The table below lists the band gap, volume per atom, maximum atomic spin moment and density of 17 crystals of space group Pnma. All values were calculated with PBE in VASP.

| crystal | band gap (eV) | volume per atom (Å³) | max. spin moment of an atom (μB) | density (g/cm³) |
|---|---|---|---|---|
| V2O3 | 0.000 | 9.4 | 1.7 | 5.273 |
| LiVAsO5 | 0.380 | 11.9 | 1.0 | 3.724 |
| CeSi | 0.000 | 23.3 | 0.7 | 6.002 |
| CdCoO3 | 0.000 | 10.4 | 1.0 | 7.029 |
| Co2Ge | 0.000 | 11.6 | 0.8 | 9.079 |
| CoWP | 0.000 | 12.2 | 0.0 | 12.408 |
| MnO2 | 0.802 | 10.2 | 2.6 | 4.708 |
| NbMnP | 0.000 | 13.2 | 1.2 | 7.534 |
| MnB | 0.000 | 8.3 | 1.9 | 6.548 |
| ScNiSi | 0.000 | 14.9 | 0.0 | 4.868 |
| LaVO3 | 0.000 | 12.2 | 1.8 | 6.459 |
| BiFeO3 | 0.000 | 12.1 | 3.3 | 8.604 |
| TiNiSi | 0.000 | 13.2 | 0.0 | 5.638 |
| YCrO3 | 1.165 | 11.2 | 2.8 | 5.621 |
| FeAs | 0.000 | 13.5 | 1.1 | 8.024 |
| LiMnPO4 | 2.159 | 11.1 | 4.5 | 3.366 |
| MnCoP | 0.000 | 11.3 | 2.8 | 7.114 |

The density is highest for CoWP (12.408 g/cm³). It is lowest for LiMnPO4 (3.366 g/cm³). On the whole, the crystals with the larger band gap are those with the lower density. Compare YCrO3 with LiVAsO5. The band gap is 1.165 eV for YCrO3 and 0.380 eV for LiVAsO5. The density, however, is 5.621 g/cm³ for YCrO3 and 3.724 g/cm³ for LiVAsO5, so it is higher for YCrO3. A mean density of 8.908 g/cm³ holds for the 4 crystals that contain cobalt. The rest have a mean of 5.875 g/cm³. With PBE, calculated band gaps usually fall below the measured values.